### Calculated electron affinity and band gap for films with (11-20) faces

This table gives the electron affinity and band gap of 8 films with (11-20) faces. The values are results of calculations with HSE06 in VASP. The structures used here come from an earlier relaxation with PBEsol.

| crystal | crystal structure | film | electron affinity (eV) | band gap (eV) |
|---|---|---|---|---|
| Ca4Sb2Se(11-20) | P-6m2 | 5.0 Å | 2.163 | 1.203 |
| NaInSe2(11-20) | R-3m | 7.9 Å | 3.283 | 2.768 |
| Cd2TeS(11-20) | P3m1 | 8.7 Å | 3.641 | 2.428 |
| SiGe(11-20) | P3m1 | 3.9 Å, H-capped | 2.576 | 2.883 |
| NaS(11-20) | P6_3/mmc | 4.5 Å | 1.460 | 2.900 |
| MgZnHgTe3(11-20) | P3m1 | 9.0 Å | 3.574 | 2.192 |
| GaInSb2(11-20) | P3m1 | 4.4 Å | 3.551 | 1.895 |
| MgSnO3(11-20) | R-3 | 7.9 Å | 5.029 | 2.884 |

No clear connection between the electron affinity and the band gap can be seen here. The band gap spans a range from 1.203 eV for Ca4Sb2Se(11-20) to 2.900 eV for NaS(11-20).